Here we look at 9 crystals that contain strontium. The table shows their density, formation energy and volume per atom. We calculated these values with SevenNet-0, using SevenNet. The column with the mean atomic mass needs no calculation. You can get it from the formula alone.

```
crystal     structure  mean atomic mass (u)  density (g/cm³)  formation energy (eV/atom)  volume per atom (Å³)
Sr2ZrTiO6      P4/mbm                  41.0            5.131                       -3.22                 13.28
SrTaPbBiO6       Amm2                  78.1            7.433                       -2.09                 17.44
Sr2TeO           R-3m                  79.7            4.980                       -2.02                 26.58
Rb2SrCaBr6     P2_1/c                  77.8            3.383                       -2.09                 38.19
Sr2ZrGeS6       P-3m1                  53.1            3.650                       -1.31                 24.18
SrCaFe2Bi4       P4mm                 134.4            8.274                       -0.16                 26.97
SrHf2PbO6        Amm2                  74.8            8.754                       -3.02                 14.18
SrZrHfPbO6        R3m                  66.1            7.442                       -2.92                 14.74
SrLaAgTeO6      F-43m                  55.8            6.383                       -1.82                 14.52
```

Let us start with the volume per atom. Rb2SrCaBr6 has the largest volume per atom in the table, at 38.19 Å³. Sr2ZrTiO6 has the smallest, at 13.28 Å³. There is a tendency in the table. Crystals with a higher mean atomic mass generally show a larger volume per atom. It holds for most crystals, but not necessarily for all. Be careful with this trend. For SrHf2PbO6, the mean atomic mass is 74.8 u and the volume per atom is 14.18 Å³. For Sr2ZrGeS6, the mean atomic mass is 53.1 u and the volume per atom is 24.18 Å³. Here the higher mean atomic mass comes with a volume per atom that is smaller. Here is one more case that does not follow the tendency. It concerns Sr2TeO and Rb2SrCaBr6. Sr2TeO has a higher mean atomic mass than Rb2SrCaBr6 (79.7 u and 77.8 u). But Sr2TeO has a smaller volume per atom (26.58 Å³ and 38.19 Å³).